A table of effective hole mass and effective electron mass for crystals of space group Pm

We calculated the effective hole mass and effective electron mass of 17 crystals of space group Pm with GLLB-SC, using GPAW. The results are shown in the table below. Before these calculations, the crystal structures had been relaxed with PBEsol. The mean atomic mass is not a result of the calculations. It follows directly from the chemical formula.

| crystal | mean atomic mass (u) | hole mass (mₑ) | electron mass (mₑ) |
|---|---|---|---|
| Pb4SeS3 | 125 | 0.14 | 0.20 |
| ZnCdHg2S4 | 88 | 0.29 | 0.11 |
| Cd3HgSeS3 | 89 | 0.29 | 0.11 |
| Mg2Zn2Te3Se | 80 | 0.36 | 0.14 |
| Zn8Cd2TeSeS8 | 61 | 0.37 | 0.18 |
| Cd4SeS3 | 78 | 0.39 | 0.15 |
| Mg5Zn3Cd2Te10 | 91 | 0.40 | 0.16 |
| Al3InP4 | 40 | 0.43 | 0.33 |
| Zn4SeS3 | 55 | 0.44 | 0.19 |
| Zn3CdSeS3 | 60 | 0.46 | 0.17 |
| Si5SnC6 | 28 | 0.59 | 0.31 |
| Al2GaInSe6 | 71 | 0.80 | 0.31 |
| AlGaInB5N8 | 24 | 1.00 | 0.67 |
| MgZnO2 | 30 | 1.23 | 0.36 |
| ZrSi4GeN8 | 28 | 1.58 | 0.60 |
| ZrHfGeSnO8 | 49 | 2.43 | 0.44 |
| Zr2HfTiO8 | 45 | 4.08 | 1.67 |

There is a tendency in the table: where the effective hole mass is larger, the effective electron mass is usually larger as well. It is a tendency, not a strict law, so some crystals may not follow it. One exception is given by Cd4SeS3 and Pb4SeS3, with values of effective hole mass of 0.39 mₑ and 0.14 mₑ and values of effective electron mass of 0.15 mₑ and 0.20 mₑ. Here the crystal with the larger effective hole mass, Cd4SeS3, has the smaller effective electron mass.